# A table of density, density of states near the Fermi level and mean nearest-neighbour distance for crystals of two elements

In this example, SIESTA 5.4.2 and PBEsol were used to calculate the density, density of states near the Fermi level and mean nearest-neighbour distance for 11 crystals of two elements, and the results are collected in the table below. Keep in mind that the mean atomic mass needs no calculation of this kind, since the formula already fixes it.

| crystal | structure | density (g/cm³) | DOS within 0.2 eV of the Fermi level (states/eV per atom) | mean atomic mass (u) | mean nearest-neighbour distance (Å) |
|---|---|---|---|---|---|
| TiC | P6_3mc | 4.290 | 0.128 | 29.94 | 2.03 |
| Al2Cu | antifluorite | 4.083 | 0.278 | 39.17 | 2.49 |
| ScCu2 | I4/mmm | 6.615 | 0.378 | 57.35 | 2.63 |
| NiCu | R-3m | 9.451 | 0.866 | 61.12 | 2.47 |
| Mo3C2 | P6_3/mmc | 8.660 | 0.581 | 62.37 | 2.10 |
| MoAs | I4_1md | 8.773 | 0.721 | 85.44 | 2.55 |
| NbSe | Pm-3m | 6.730 | 0.569 | 85.94 | 2.51 |
| In2Se3 | Immm | 5.898 | 0.456 | 93.31 | 2.72 |
| Ta4Al3 | P6/mmm | 11.644 | 0.805 | 114.96 | 2.63 |
| CuPt3 | Cu3Au type | 18.934 | 0.810 | 162.20 | 2.72 |
| LiPt7 | Fm-3m | 19.637 | 1.162 | 171.56 | 2.74 |

The highest density of states near the Fermi level belongs to LiPt7, at 1.162 states/eV per atom. At the other end sits TiC, whose density of states near the Fermi level of 0.128 states/eV per atom is the lowest in the table. One trend stands out: when the density is higher, the density of states near the Fermi level is in most cases higher too. Looking closely, TiC and Al2Cu do not fit the pattern. The density is 4.290 g/cm³ for TiC and 4.083 g/cm³ for Al2Cu, while the density of states near the Fermi level is 0.128 states/eV per atom for TiC and 0.278 states/eV per atom for Al2Cu, so the density of states near the Fermi level of TiC is lower.